**Crystals that contain gallium compared by Debye temperature, shear modulus, density and Poisson's ratio**

Calculations with r2SCAN in the unnamed plane-wave code give the Debye temperature, shear modulus, density and Poisson's ratio shown here. The set holds 12 crystals that contain gallium.

| crystal | elastic Debye temperature (K) | shear modulus (GPa) | density (g/cm³) | Poisson's ratio |
|---|---|---|---|---|
| GaInP2 (P-4m2) | 363.6 | 43.49 | 4.468 | 0.2615 |
| Ga2AsP (P-4m2) | 395.1 | 52.62 | 4.747 | 0.2300 |
| GaN (wurtzite) | 636.1 | 114.33 | 6.114 | 0.2568 |
| Al2Ga2AsP3 (Fmm2) | 458.0 | 52.24 | 3.573 | 0.2455 |
| Al2Ga2As3P (Fmm2) | 397.8 | 48.12 | 4.201 | 0.2434 |
| GaIn5SbP5 (P3m1) | 282.2 | 30.94 | 4.846 | 0.2895 |
| GaInAsN (I2_12_12_1) | 344.9 | 46.08 | 6.069 | 0.2938 |
| Cr4AlGa (P4/nmm) | 584.8 | 113.95 | 6.858 | 0.2652 |
| AlGa2In3As6 (C222) | 296.0 | 36.08 | 5.209 | 0.2652 |
| Sr6AlGaN6 (P-6) | 371.1 | 39.48 | 4.369 | 0.2487 |
| Ga4In2As3P3 (P1) | 345.7 | 43.86 | 4.928 | 0.2501 |
| MnGaCo2 (Heusler) | 499.8 | 101.69 | 8.806 | 0.2712 |

Debye temperature spans from 282.2 K for GaIn5SbP5 to 636.1 K for GaN. So GaN has the highest Debye temperature and GaIn5SbP5 the lowest Debye temperature. As a rule, a higher shear modulus goes with a higher Debye temperature. Some crystals may not follow it. Not every crystal fits. GaInAsN has a higher shear modulus than Sr6AlGaN6 (46.08 GPa against 39.48 GPa), but a lower Debye temperature (344.9 K against 371.1 K).